Using PET-MAD-S 1.6 as implemented in UPET 0.3.1, the Young's modulus and lattice thermal conductivity at 300 K were calculated for 6 crystals of three elements. The results are shown below. The mean atomic mass is not a result of the calculations. It follows directly from the chemical formula.

```
crystal          mean atomic mass (u)  Young's modulus (GPa)  lattice thermal conductivity at 300 K (W/(m K))
Sc3AlN4 (R-3m)                   27.2                  389.4                                               20
TiSnC2 (P-4m2)                   47.6                  158.0                                               69
Al2SbP (P3m1)                    51.7                   85.4                                               31
MgZnSe2 (P3m1)                   61.9                   57.0                                               15
PtSnS4 (Imma)                    73.7                   72.8                                               13
GaIn5Sb6 (P3m1)                 114.5                   54.1                                               10
```

The highest Young's modulus in the table is that of Sc3AlN4, at 389.4 GPa. At the other end stands GaIn5Sb6, with 54.1 GPa. On the whole, the Young's modulus decreases as the mean atomic mass increases. Not every pair follows this. Although PtSnS4 has a higher mean atomic mass than MgZnSe2 (73.7 u against 61.9 u), its Young's modulus is higher (72.8 GPa against 57.0 GPa).